Computed density, formation energy and mean nearest-neighbour distance for a set of crystals of space group P-3m1

For 17 crystals of space group P-3m1, we report the density, formation energy and mean nearest-neighbour distance as obtained from calculations with PBEsol, run in Quantum ESPRESSO 7.5. The mean atomic mass in the table is not a result of the calculations but follows directly from the chemical formula.

| crystal | density (g/cm³) | mean atomic mass (u) | formation energy (eV/atom) | mean nearest-neighbour distance (Å) |
|---|---|---|---|---|
| MgCu2SiO4 | 4.781 | 30 | -1.38 | 1.84 |
| TiNbCrN3 | 6.905 | 39 | -1.24 | 2.10 |
| NbV2N3 | 7.171 | 39 | -1.17 | 2.07 |
| HfTi2O6 | 7.133 | 41 | -3.11 | 2.04 |
| Li6I3N | 3.760 | 44 | -0.97 | 2.46 |
| Al3Co2Rh | 7.002 | 50 | -0.73 | 2.46 |
| Zr4Nb2C3N3 | 7.423 | 52 | -1.32 | 2.26 |
| Al2InNi3 | 7.391 | 57 | -0.45 | 2.46 |
| Zr3HfMo2N6 | 8.956 | 61 | -1.20 | 2.23 |
| Rb2Na | 1.596 | 65 | 0.02 | 4.29 |
| GaTlAg2O4 | 8.325 | 69 | -0.80 | 2.08 |
| In4NiCu7 | 9.371 | 80 | 0.02 | 2.60 |
| In2AuCl3 | 5.643 | 89 | -0.44 | 2.92 |
| BaCa2Sb2 | 4.077 | 92 | -1.07 | 3.21 |
| In3Te2S | 6.633 | 105 | -0.33 | 2.92 |
| Au2Ge2Te5 | 8.756 | 131 | -0.06 | 2.87 |
| La3Cd2Hg | 8.138 | 140 | -0.39 | 3.31 |

With mean nearest-neighbour distances of 2.04 Å and 2.08 Å, HfTi2O6 and GaTlAg2O4 are almost alike in this respect, yet their formation energies differ clearly, at -3.11 eV/atom and -0.80 eV/atom. As a rule, though not without exceptions, the crystals whose mean nearest-neighbour distance is larger are also those whose formation energy is higher. An example that runs the other way is BaCa2Sb2, whose mean nearest-neighbour distance of 3.21 Å is larger than the 2.46 Å of Al2InNi3, while its formation energy, -1.07 eV/atom, is lower than the -0.45 eV/atom found for Al2InNi3. Averaged over the 3 crystals that contain oxygen, the formation energy is -1.76 eV/atom. For the remaining crystals the mean is -0.67 eV/atom.